**Crystals of space group P1 that contain oxygen, computed lattice parameter b, effective electron mass and lattice parameter a**

For 9 crystals of space group P1 that contain oxygen, the lattice parameter b, effective electron mass and lattice parameter a were calculated with PBE using CP2K. The results are collected in the following table.

```
crystal,b (Å),electron mass (mₑ),a (Å)
ZrHf2SnO8,5.18,1.44,5.128
ZrHfTi6O16,7.75,0.74,5.686
Si2AsP3O14,6.44,0.71,4.407
SiGeSn2O8,7.08,0.60,5.088
Ge2SnS5O,6.24,0.43,5.675
Ge2SnS4O2,5.96,0.41,5.721
CaAlGa3O7,8.05,0.38,5.654
Si3GeP4SeO,6.24,0.35,6.008
Bi6Sb2AsPCl2O8,7.81,0.30,6.686
```

The effective electron mass ranges from 0.30 mₑ for Bi6Sb2AsPCl2O8 to 1.44 mₑ for ZrHf2SnO8. The effective electron mass and the lattice parameter a tend to move in opposite directions: where the effective electron mass is larger, the lattice parameter a is mostly smaller. Comparing ZrHf2SnO8 with Si2AsP3O14 gives a counterexample. The effective electron mass is larger for ZrHf2SnO8 (1.44 mₑ against 0.71 mₑ), while the lattice parameter a is larger (5.128 Å against 4.407 Å).